Results for crystals of two elements: longitudinal speed of sound, Debye temperature and Poisson's ratio

The table lists the longitudinal speed of sound, Debye temperature and Poisson's ratio of 10 crystals of two elements, calculated with SevenNet-0 in SevenNet.

| crystal | structure | longitudinal speed of sound (km/s) | elastic Debye temperature (K) | Poisson's ratio |
|---|---|---|---|---|
| GeO2 | P4_2/mnm | 7.7 | 682 | 0.2540 |
| Sc2O3 | R-3 | 8.0 | 640 | 0.2725 |
| HfO2 | Pca2_1 | 5.7 | 463 | 0.2841 |
| Ni3Ir | R-3m | 5.3 | 357 | 0.3619 |
| FePd | NiAs type | 4.5 | 307 | 0.3373 |
| RhSb3 | Im-3 | 3.9 | 189 | 0.3900 |
| ZnTe | zinc blende | 3.4 | 184 | 0.3364 |
| Cu2Ge | antifluorite | 4.0 | 168 | 0.4484 |
| GdCd2 | cubic Laves | 2.7 | 147 | 0.3546 |
| Ga2Au | antifluorite | 2.8 | 125 | 0.4290 |

In general, a higher longitudinal speed of sound goes with a higher Debye temperature in this table, although the relation does not hold for every pair. One deviation is found for Sc2O3 and GeO2. The longitudinal speed of sound is 8.0 km/s for Sc2O3 and 7.7 km/s for GeO2, while the Debye temperature is 640 K and 682 K, so the Debye temperature of Sc2O3 is lower despite its higher longitudinal speed of sound. When the table is divided into the 3 crystals that contain oxygen and the rest, mean values of the Debye temperature of 595 K and 211 K are found. Of all entries, GeO2 has the highest Debye temperature, at 682 K, and Ga2Au the lowest, at 125 K.